**The net spin moment per atom and density of states near the Fermi level of crystals of four elements, as calculated**

Below, the net spin moment per atom and density of states near the Fermi level are listed for 8 crystals of four elements. These values were obtained from calculations with PBE in CP2K 2026.2. All structures used here had first been relaxed with rev-vdW-DF2. No calculation was needed for the mean atomic mass, since it follows from the formula.

```
crystal     structure  mean atomic mass (u)  net moment per atom (μB)  DOS within 0.2 eV of the Fermi level (states/eV per atom)
FeRuBi2O6        Pmm2                  67.1                     0.000                                                       0.71
TiSi2SnC2        P3m1                  41.1                     0.016                                                       0.45
TiSiSnC           R3m                  51.7                     0.072                                                       0.61
TiVSnSe6         P3m1                  76.8                     0.124                                                       0.38
HfVSnSe6         P3m1                  91.3                     0.125                                                       0.34
VPtSnSe6         P3m1                  93.2                     0.141                                                       0.36
VPtSe2S2        P-3m1                  78.0                     0.210                                                       0.52
Mn2P2Te3S3         Cm                  65.1                     0.906                                                       0.30
```

Of all crystals listed, Mn2P2Te3S3 has the largest net spin moment per atom, at 0.906 μB, and FeRuBi2O6 the smallest, at 0.000 μB. Where the net spin moment per atom is larger, the density of states near the Fermi level is mostly lower. An exception is seen with VPtSe2S2 and TiVSnSe6: VPtSe2S2 has the larger net spin moment per atom (0.210 μB against 0.124 μB), yet its density of states near the Fermi level (0.52 states/eV per atom) is higher than that of TiVSnSe6 (0.38 states/eV per atom). Averaged over the 5 crystals that contain tin, the net spin moment per atom comes to 0.096 μB. The other crystals give a mean of 0.372 μB.